### Comparison of crystals of space group I4/mmm by Fermi velocity and density of states near the Fermi level

Here you will find 8 crystals of space group I4/mmm with their Fermi velocity and density of states near the Fermi level, each value calculated using PBE as implemented in FLEUR. Be aware that the structures were not relaxed with the same method. The relaxation was done earlier with PBEsol.

| crystal | mean Fermi velocity (×10⁵ m/s) | DOS within 0.2 eV of the Fermi level (states/eV per atom) |
|---|---|---|
| Al3Mo | 3.18 | 0.7 |
| RuSi2 | 4.94 | 0.6 |
| CaLi2 | 5.13 | 0.8 |
| Al2Ni | 7.65 | 0.3 |
| TaNi2 | 4.21 | 0.4 |
| Al2Mo | 3.05 | 0.9 |
| Mn3Al | 2.59 | 0.9 |
| LiAg3 | 10.84 | 0.3 |

Of all entries, LiAg3 has the highest Fermi velocity (10.84 ×10⁵ m/s) and Mn3Al has the lowest Fermi velocity (2.59 ×10⁵ m/s). Looking down the table, you will see that a lower density of states near the Fermi level mostly comes with a higher Fermi velocity, although not in every case. CaLi2 runs against this trend. Its Fermi velocity is higher than that of TaNi2 (5.13 ×10⁵ m/s against 4.21 ×10⁵ m/s), yet its density of states near the Fermi level is higher (0.8 states/eV per atom against 0.4 states/eV per atom).